Films with (101) faces: electron affinity, minimum direct gap, ionisation energy and mean nearest-neighbour distance

The table below lists the electron affinity, minimum direct gap, ionisation energy and mean nearest-neighbour distance of 8 films with (101) faces, all calculated with PBEsol in the unnamed code.

| crystal | crystal structure | film | electron affinity (eV) | minimum direct gap (eV) | ionisation energy (eV) | mean nearest-neighbour distance (Å) |
|---|---|---|---|---|---|---|
| SrAlGaSe4(101) | P4/nbm | 4.8 Å | 3.274 | 2.494 | 5.56 | 2.483 |
| TiO2(101) | I4_1/amd | 14.0 Å | 5.079 | 2.852 | 7.46 | 1.869 |
| HfGeO4(101) | I4_1/a | 4.4 Å | 3.530 | 3.648 | 7.09 | 1.798 |
| LaNbO4(101) | I4_1/a | 14.6 Å | 1.280 | 4.119 | 5.32 | 1.951 |
| TeO2(101) | P4_12_12 | 4.1 Å | 3.660 | 2.169 | 5.83 | 1.912 |
| Bi2TeO2(101) | I4/mmm | 3.8 Å | 3.669 | 1.427 | 4.62 | 2.307 |
| Sr3Al2O6(101) | I4/mmm | 11.0 Å | 2.182 | 2.955 | 4.50 | 2.017 |
| GeO2(101) | – | 7 Å, O at the surface | 5.069 | 2.252 | 7.32 | 1.785 |

The highest ionisation energy in the table belongs to TiO2(101) (7.46 eV), while Sr3Al2O6(101) has the lowest (4.50 eV). As a rule, though not without exceptions, the crystals whose mean nearest-neighbour distance is larger are those whose ionisation energy is lower. Not every pair follows this rule. With 2.483 Å against 2.017 Å, SrAlGaSe4(101) has a larger mean nearest-neighbour distance than Sr3Al2O6(101), but its ionisation energy is higher: 5.56 eV compared with 4.50 eV.